Films with (0001) faces that contain oxygen: surface energy and minimum direct gap from calculation

Using r2SCAN as implemented in the unnamed plane-wave code, we computed the surface energy and minimum direct gap of 9 films with (0001) faces that contain oxygen, and the table shows them side by side.

<table>
<tr><th>crystal</th><th>crystal structure</th><th>film</th><th>surface energy (J/m²)</th><th>minimum direct gap (eV)</th></tr>
<tr><td>GeO2(0001)</td><td>P3_221</td><td>15.2 Å</td><td>0.745</td><td>4.3</td></tr>
<tr><td>SiO2(0001)</td><td>P3_221</td><td>9.1 Å</td><td>2.567</td><td>4.5</td></tr>
<tr><td>MgTiO3(0001)</td><td>R-3</td><td>18.5 Å</td><td>1.209</td><td>4.0</td></tr>
<tr><td>In2O3(0001)</td><td>R-3c</td><td>9.7 Å</td><td>1.359</td><td>2.0</td></tr>
<tr><td>LiNbO3(0001)</td><td>R-3</td><td>14.2 Å</td><td>0.330</td><td>4.4</td></tr>
<tr><td>GaInO3(0001)</td><td>R-3</td><td>14.3 Å</td><td>1.336</td><td>2.4</td></tr>
<tr><td>Y2O3(0001)</td><td>P-3m1</td><td>5.8 Å</td><td>0.908</td><td>4.7</td></tr>
<tr><td>TiZnO3(0001)</td><td>R-3</td><td>4.6 Å</td><td>0.772</td><td>3.6</td></tr>
<tr><td>Sc2O3(0001)</td><td>R-3c</td><td>9.6 Å</td><td>1.480</td><td>4.7</td></tr>
</table>

Knowing the minimum direct gap of a crystal here says little about its surface energy.